This table contains volume per atom and density of 6 crystals that contain copper, computed at the PBE level with VASP. The mean atomic mass is derived from the chemical formula rather than from the calculations.

\begin{tabular}{lrrrr}
\hline
crystal & structure & volume per atom (Å³) & density (g/cm³) & mean atomic mass (u) \\
\hline
Cu2Au & cubic Laves & 13.9 & 12.86 & 108 \\
Cu2Pt & cubic Laves & 13.1 & 13.64 & 107 \\
TaCuSe3 & P4mm & 22.5 & 7.11 & 96 \\
Cu4W & P6/mmm & 21.0 & 6.93 & 88 \\
Cu3F2 & P-3m1 & 11.3 & 6.70 & 46 \\
CuO & C2/c & 11.1 & 5.94 & 40 \\
\hline
\end{tabular}

- At the top of the range in density stands Cu2Pt with 13.64 g/cm³. At the bottom stands CuO with 5.94 g/cm³.
- Where the density is higher, the mean atomic mass is usually higher too.
- One exception is given by Cu2Pt and Cu2Au, with values of density of 13.64 g/cm³ and 12.86 g/cm³ and values of mean atomic mass of 107 u and 108 u. Here the crystal with the higher density, Cu2Pt, has the lower mean atomic mass.
- Density is mean atomic mass divided by volume per atom. For Cu2Au, the volume per atom is 13.9 Å³, against 13.1 Å³ for Cu2Pt, and this difference outweighs the heavier atoms of Cu2Au. Cu2Au is therefore the less dense.